## Table of maximum atomic spin moment and density for crystals that contain selenium

For 9 crystals that contain selenium, the maximum atomic spin moment and density were calculated with PBE, using VASP 6.6.1, and are given below.

```
crystal             max. spin moment of an atom (μB)  density (g/cm³)
Gd2Se2S (P-6m2)                                 6.77            5.394
Gd2SeO2 (P-3m1)                                 6.77            7.732
MnGe3Se2S2 (Imm2)                               4.31            4.943
MnGe3Se3S (R3m)                                 4.24            5.258
Mn2Zn2Te3Se (P3m1)                              4.20            6.297
Fe6TeSe5 (R32)                                  2.75            6.715
Fe3Se2S (P-6m2)                                 2.65            6.504
ErTlTeSe (R3m)                                  2.64            7.481
Cd4Ni2Te3Se3 (Pm)                               0.81            5.711
```

The maximum atomic spin moments did not follow the densities in any clear way.